The table that follows gathers 14 crystals of space group R3 together with their band gaps. The values are not measured but calculated, with LDA as implemented in FLEUR. The geometries come from an earlier relaxation with r2SCAN. The mean atomic mass is derived from the formula of each crystal and not from the calculations.

| crystal | band gap (eV) | mean atomic mass (u) |
|---|---|---|
| MgCdSiGeO6 | 3.1 | 33.34 |
| AlGa5N6 | 2.3 | 38.30 |
| HfZn2SnO6 | 2.7 | 52.40 |
| Sc3GaO6 | 4.2 | 30.06 |
| ScIn3O6 | 2.1 | 48.54 |
| ZnCdGe2O6 | 1.9 | 41.90 |
| ScAlGa2O6 | 3.7 | 30.74 |
| Ni4Si3Ge | 0.0 | 48.96 |
| Na2BiSbO6 | 1.6 | 47.27 |
| GaCuSn2O6 | 0.0 | 46.67 |
| Ru4Si3Ge | 0.2 | 70.15 |
| TaWMoAs3 | 0.0 | 114.25 |
| ScGaIn2O6 | 2.3 | 44.03 |
| Zn2SiSnO6 | 2.1 | 37.35 |

ScIn3O6 and Ni4Si3Ge have nearly the same mean atomic mass, 48.54 u and 48.96 u, but clearly different band gaps: 2.1 eV and 0.0 eV. On the whole, crystals with a higher mean atomic mass have a smaller band gap, although there are exceptions. Consider HfZn2SnO6 and ZnCdGe2O6. The mean atomic mass is 52.40 u for HfZn2SnO6 and 41.90 u for ZnCdGe2O6, so HfZn2SnO6 has the higher mean atomic mass. Its band gap, however, is larger: 2.7 eV, as against 1.9 eV. The 10 crystals that contain oxygen have a mean band gap of 2.4 eV, the others one of 0.6 eV.